Computed mean nearest-neighbour distance, band gap and formation energy of crystals that contain cadmium

The table below lists the mean nearest-neighbour distance, band gap and formation energy of 10 crystals that contain cadmium, all calculated with WC in Quantum ESPRESSO.

| crystal | structure | mean nearest-neighbour distance (Å) | band gap (eV) | formation energy (eV/atom) |
|---|---|---|---|---|
| Mg2CdSb2 | P-3m1 | 2.891 | 0.000 | −0.1979 |
| ScCdAg2 | Heusler | 2.880 | 0.000 | −0.2919 |
| MgCdHgS3 | P3m1 | 2.489 | 0.634 | −0.7325 |
| HgCdSe2 | P3m1 | 2.648 | 0.000 | −0.3614 |
| CdSiAs2 | I-42d | 2.438 | 0.500 | −0.0913 |
| In2CdO4 | spinel | 2.186 | 0.930 | −1.5041 |
| Cd3TeS2 | P3m1 | 2.566 | 0.000 | −0.5048 |
| Cd2TeSe | P-4m2 | 2.697 | 0.342 | −0.4422 |
| ZnIn4CdO8 | F-43m | 2.124 | 1.053 | −1.5264 |
| Cd6TeSe3S2 | P3m1 | 2.591 | 0.000 | −0.5209 |

Crystals with a larger band gap mostly show a smaller mean nearest-neighbour distance, with some exceptions. This does not hold for Cd2TeSe and Cd3TeS2. The band gap of Cd2TeSe is larger (0.342 eV against 0.000 eV), but its mean nearest-neighbour distance of 2.697 Å is larger than the 2.566 Å of Cd3TeS2.